For this exercise I calculated the effective hole mass and band gap of 10 crystals that contain tungsten with LDA, running GPAW 26.7.0, and collected the results in the table below. For the structures themselves I relied on a prior relaxation with rev-vdW-DF2. Unlike the other columns, the mean atomic mass needs no calculation beyond the formula.

| crystal | hole mass (mₑ) | band gap (eV) | mean atomic mass (u) |
|---|---|---|---|
| WSiAs2O8 (Pm) | 1.71 | 1.867 | 40.8 |
| WSiSb2O8 (Pm) | 1.48 | 1.770 | 48.6 |
| WSiBi2O8 (Pm) | 1.21 | 1.484 | 63.2 |
| WMoO6 (Pmn2_1) | 1.78 | 1.161 | 47.0 |
| W3MoSe3S5 (Pm) | 0.82 | 0.864 | 87.1 |
| WSiP2O8 (Pm) | 1.18 | 0.816 | 33.5 |
| WMo3Te2S6 (Pm) | 0.96 | 0.740 | 76.6 |
| NbReW2S8 (Pmm2) | 0.74 | 0.622 | 75.3 |
| W2Te3Se (P-3m1) | 0.67 | 0.563 | 138.2 |
| WMoO4 (P-3m1) | 0.51 | 0.375 | 57.3 |

- On the whole, effective hole mass rises with band gap in this table, though not in every case.
- Not every pair fits. The effective hole mass of WSiSb2O8 is smaller than that of WMoO6 (1.48 mₑ against 1.78 mₑ), although the band gap of WSiSb2O8 is larger (1.770 eV against 1.161 eV).
- Among the 6 crystals that contain oxygen, the effective hole mass averages 1.31 mₑ. The remaining crystals average 0.80 mₑ.
- No crystal in the table has an effective hole mass above that of WMoO6 (1.78 mₑ) or below that of WMoO4 (0.51 mₑ).
- Take the series WSiP2O8 1.18 mₑ, WSiAs2O8 1.71 mₑ, WSiSb2O8 1.48 mₑ, WSiBi2O8 1.21 mₑ. One element goes down its group step by step, yet the effective hole mass does not change in one direction.